**Minimum direct gaps of crystals that contain chlorine**

ABINIT 10.8.3 was used to calculate minimum direct gaps at the PBE level for 15 crystals that contain chlorine, and the table reports the values obtained. The mean atomic mass follows from the chemical formula and is therefore not an output of the calculations.

| crystal | structure | mean atomic mass (u) | minimum direct gap (eV) |
|---|---|---|---|
| TlCl | rock salt | 119.91 | 2.56 |
| Tl3BiSbCl9 | P3m1 | 90.21 | 2.76 |
| Cs2InBiBrCl5 | I4mm | 84.68 | 1.42 |
| Ba2Hf2N3Cl3 | P-4m2 | 78.00 | 0.31 |
| NaAuCl2 | P3m1 | 72.72 | 0.26 |
| BaCl2 | P-62m | 69.41 | 4.62 |
| Rb2TeCl6 | Fm-3m | 56.80 | 2.80 |
| CsCaCl3 | cubic perovskite | 55.87 | 5.54 |
| Sr2SCl2 | Ibam | 55.64 | 3.20 |
| SrCl2 | fluorite | 52.84 | 5.52 |
| Na3BiSbCl9 | P3m1 | 51.34 | 2.78 |
| KCl | rock salt | 37.27 | 5.05 |
| NaLiBrCl | R3m | 36.32 | 4.46 |
| Li4BrCl3 | R-3m | 26.75 | 5.03 |
| Li2ClF | P4/mmm | 17.08 | 6.60 |

In general, where the mean atomic mass is higher, the minimum direct gap is smaller. CsCaCl3 and NaLiBrCl deviate from this tendency. CsCaCl3 has the higher mean atomic mass of the two (55.87 u against 36.32 u), yet its minimum direct gap is larger than that of NaLiBrCl (5.54 eV against 4.46 eV). The comparison of BaCl2 with Na3BiSbCl9 gives a further deviation. Although the mean atomic mass of BaCl2 is higher (69.41 u against 51.34 u), the minimum direct gap of BaCl2 is larger (4.62 eV against 2.78 eV). Mean minimum direct gap: 5.36 eV for the 3 crystals that contain lithium, 3.07 eV for the remaining crystals.

These results do not establish that all listed crystals can be made, and some of them exist only on paper.